## Band gaps for crystals that contain lithium

The band gaps given here for 20 crystals that contain lithium come from PBEsol calculations in ABINIT. All calculations use structures relaxed earlier with PBE. The mean atomic mass is not calculated but follows from the formula. Band gaps calculated with PBEsol are usually smaller than measured ones.

```
crystal	structure	mean atomic mass (u)	band gap (eV)
Cs2LiLaCl6	Fm-3m	62	4.589
Ba2LiOsO6	Fm-3m	57	0.000
KLiTa2O6	R32	50	2.501
Li2GeTeO6	R3	31	1.619
Li2TaNbO6	R-3	38	2.744
Li2TaNbO6	Pmm2	38	1.848
Na2Li2TeSe3	P3m1	53	0.000
Li4SiGeS6	Cm	27	2.221
LiNbS3	R3c	39	0.795
LiNb2AgO6	R3	40	2.486
Li8PbO6	R-3	24	2.269
LiAgCl2	Pmn2_1	46	2.246
LiAgF2	Pmn2_1	38	1.129
LiNbO3	R3c	30	3.500
SrLi2Ta2O7	I4/mmm	48	2.093
Li2TaNbO6	C2	38	3.804
LiCoO2	R-3m	24	0.906
LiNbO3	R-3	30	3.916
LiTaO3	R3c	47	3.750
CsLiTa2O6	Fm-3m	60	2.063
```

The mean atomic mass and the band gap show no clear relation in this table.